**Calculated energy above the bulk, mean nearest-neighbour distance and electron affinity for sheets that contain selenium**

This memo covers 8 sheets that contain selenium. For each one the table gives energy above the bulk, mean nearest-neighbour distance and electron affinity, as calculated with r2SCAN+D3(BJ) in VASP 6.6.1.

```json
[
  {"crystal": "Bi2TeSe2", "form": "2 layers", "energy above the bulk (J/m²)": 0.319, "mean nearest-neighbour distance (Å)": 2.94, "electron affinity (eV)": 4.73},
  {"crystal": "HfSnSe2S2", "form": "single layer", "energy above the bulk (J/m²)": 0.296, "mean nearest-neighbour distance (Å)": 2.60, "electron affinity (eV)": 6.16},
  {"crystal": "GaSe", "form": "2 layers", "energy above the bulk (J/m²)": 0.266, "mean nearest-neighbour distance (Å)": 2.45, "electron affinity (eV)": 3.66},
  {"crystal": "PtSe2", "form": "2 layers", "energy above the bulk (J/m²)": 0.450, "mean nearest-neighbour distance (Å)": 2.51, "electron affinity (eV)": 4.61},
  {"crystal": "Ga2Se5", "form": "single layer", "energy above the bulk (J/m²)": 0.289, "mean nearest-neighbour distance (Å)": 2.42, "electron affinity (eV)": 3.89},
  {"crystal": "Hf4TiSe10", "form": "2 layers", "energy above the bulk (J/m²)": 0.368, "mean nearest-neighbour distance (Å)": 2.63, "electron affinity (eV)": 5.36},
  {"crystal": "GeSe2", "form": "4 layers", "energy above the bulk (J/m²)": 0.331, "mean nearest-neighbour distance (Å)": 2.55, "electron affinity (eV)": 5.78},
  {"crystal": "TeSeO6", "form": "single layer", "energy above the bulk (J/m²)": 0.260, "mean nearest-neighbour distance (Å)": 1.83, "electron affinity (eV)": 6.38}
]
```

We could not find any clear link between mean nearest-neighbour distance and electron affinity in these results. For electron affinity, the range runs from 3.66 eV for GaSe up to 6.38 eV for TeSeO6. PtSe2 and GeSe2 have nearly the same mean nearest-neighbour distance (2.51 Å and 2.55 Å), but their values for electron affinity differ clearly: 4.61 eV against 5.78 eV.